Table of crystals with the fluorite structure with their computed lattice parameter a, formation energy and density

What you see in the table are the lattice parameter a, formation energy and density of 11 crystals with the fluorite structure, calculated with rSCAN using GPAW 26.7.0.

```
crystal   a (Å)  formation energy (eV/atom)  density (g/cm³)
CuSn2    6.4307                       0.106              7.5
PdSn2    6.4826                      −0.327              8.4
RhSn2    6.3546                      −0.389              8.8
HfH2     4.7032                      −0.554             11.5
TiH2     4.3997                      −0.570              3.9
ZrH2     4.7864                      −0.660              5.6
LaH2     5.6625                      −0.748              5.2
SnO2     5.0524                      −1.616              7.8
TiO2     4.7940                      −3.043              4.8
ZrO2     5.0717                      −3.725              6.3
HfO2     5.0507                      −3.751             10.9
```

If you look for a relation between the density and the lattice parameter a here, you won't find a clear one.